### Computed density and electronic permittivity for crystals of space group R3m that contain oxygen

The table below lists the density and electronic permittivity of 7 crystals of space group R3m that contain oxygen, calculated with PBEsol in VASP.

| crystal | density (g/cm³) | electronic relative permittivity |
|---|---|---|
| Cs2CdSeSO6 | 4.93 | 3.319 |
| KClO3 | 2.51 | 2.480 |
| ZrGe2SnO6 | 5.36 | 4.952 |
| NaAsCO | 1.76 | 2.587 |
| KAsCO | 2.14 | 2.893 |
| HfPbO3 | 10.22 | 5.932 |
| ZrTiPb2O6 | 8.10 | 6.916 |

The highest electronic permittivity in the table belongs to ZrTiPb2O6 (6.916), the lowest to KClO3 (2.480). Crystals with a higher electronic permittivity mostly have a higher density as well. Not every pair follows this. For NaAsCO and KClO3 the electronic permittivity is 2.587 and 2.480, and the density is 1.76 g/cm³ and 2.51 g/cm³, so NaAsCO has the higher electronic permittivity but the lower density.